**Calculated values: band gap and effective electron mass of crystals with the spinel structure that contain oxygen**

Calculations with PBEsol, performed in GPAW, provide the band gap and effective electron mass of the 6 crystals with the spinel structure that contain oxygen shown below. Before these calculations, all structures had been relaxed using PBE.

```
crystal	band gap (eV)	electron mass (mₑ)
ZnAl2O4	3.738	0.3
Sc2ZnO4	2.897	0.4
Sc2CdO4	2.651	0.3
ZnGa2O4	2.230	0.2
ZnIn2O4	1.079	0.2
In2CdO4	0.799	0.1
```

Of the crystals listed, Sc2ZnO4 has the largest effective electron mass, at 0.4 mₑ, and In2CdO4 has the smallest, at 0.1 mₑ. Crystals with a larger band gap generally have a larger effective electron mass as well. The tendency does not hold for ZnAl2O4 and Sc2ZnO4: ZnAl2O4 has the larger band gap of the two, 3.738 eV against 2.897 eV, but its effective electron mass, 0.3 mₑ, is smaller than that of Sc2ZnO4, 0.4 mₑ.